Calculated values (LDA, GPAW 26.7.0) of the work function and density of states near the Fermi level are tabulated for 14 films that contain gold. Prior to these calculations, all structures had been relaxed with PBEsol.

```
crystal          crystal structure                     film  work function (eV)  DOS within 0.2 eV of the Fermi level (states/eV per atom)
Ga4In2Au3(111)                   –  10 Å, In at the surface               4.265                                                       0.44
Nb3Au2(001)                      –   8 Å, Au at the surface               5.039                                                       1.12
MnAu4(110)                    I4/m                    9.1 Å               5.079                                                       0.36
VAu4(110)                     I4/m                   13.6 Å               5.108                                                       1.02
CuAuSb(010)                   Pmm2                   14.7 Å               4.797                                                       0.36
AlGaInAu2(0001)                  –  13 Å, Al at the surface               4.322                                                       0.37
InAu2Sb(100)                  Pmmn                    6.6 Å               4.696                                                       0.37
AuSn(110)                        –  15 Å, Au at the surface               4.551                                                       0.42
Au3Sn2Bi(110)                    –  15 Å, Bi at the surface               4.315                                                       0.40
TiAu2(110)                  I4/mmm                   12.1 Å               4.993                                                       0.78
Hf2Au(001)                  I4/mmm                   17.3 Å               4.258                                                       1.07
Cu2AuSn3(110)                 C2/m                    4.1 Å               4.503                                                       0.48
Au2Pd3(111)                      –  11 Å, Au at the surface               5.609                                                       1.22
GaInAu2Ge(0001)                  –  13 Å, Ge at the surface               4.568                                                       0.45
```

No tendency linking the work function to the density of states near the Fermi level can be made out from these values. The work function ranges from 4.258 eV for Hf2Au(001) to 5.609 eV for Au2Pd3(111). A mean work function of 4.385 eV is found for the 3 crystals that contain gallium, against 4.813 eV for the rest.